We report the change in volume per atom, distance to the site's neighbours and substitution energy of 14 tin-doped crystals, calculated at the PBEsol level with VASP.

| crystal | crystal structure | defect | change in volume (%) | mean distance to neighbours (Å) | substitution energy (eV) |
|---|---|---|---|---|---|
| Zn | fcc | Sn-doped, cell of 27 atoms | 3.891 | 2.83 | 0.6 |
| AlGaAg2O4 | P-3m1 | Sn-doped, cell of 32 atoms | 3.690 | 2.07 | 2.0 |
| WMoSi3Ge | P4mm | Sn-doped, cell of 24 atoms | 2.808 | 2.74 | 1.8 |
| ScAlN2 | R-3m | Sn-doped, cell of 28 atoms | 2.706 | 2.17 | 4.0 |
| CaCd2P2 | P-3m1 | Sn-doped, cell of 30 atoms | 2.177 | 2.90 | 1.6 |
| LaCuSi | P6_3/mmc | Sn-doped, cell of 24 atoms | 2.124 | 2.58 | 0.2 |
| WSiGe | I4mm | Sn-doped, cell of 27 atoms | 1.778 | 2.73 | 1.2 |
| ZrHfTiN3 | P3m1 | Sn-doped, +3% biaxial strain in the (0001) plane, cell of 24 atoms | 1.609 | 2.23 | 6.0 |
| ZnSiBiAs | R3m | Sn-doped, cell of 28 atoms | 1.591 | 2.57 | 1.3 |
| AlB2AsP2 | Imm2 | Sn-doped, cell of 30 atoms | 1.310 | 2.49 | 2.0 |
| Ti3Al5 | Pmmm | Sn-doped, cell of 32 atoms | 1.037 | 2.87 | 0.2 |
| GaAlP2 | R3m | Sn-doped, +4.5% biaxial strain in the (0001) plane, cell of 28 atoms | 0.675 | 2.62 | 2.3 |
| Hf3InN4 | Pm-3m | Sn-doped, cell of 32 atoms | 0.600 | 2.33 | 0.9 |
| Al2In2SbAs3 | R3m | Sn-doped, cell of 32 atoms | −0.353 | 2.70 | 0.4 |

Across these crystals, the change in volume per atom gives little guide to the substitution energy. Among these crystals, Sn-doped Zn has the largest change in volume per atom (3.891 %) and Sn-doped Al2In2SbAs3 the smallest (−0.353 %). The 3 crystals that contain arsenic have a mean change in volume per atom of 0.849 %, compared with 2.100 % for the rest. All defects are treated as neutral, with energies given for exchange of atoms with the pure elements.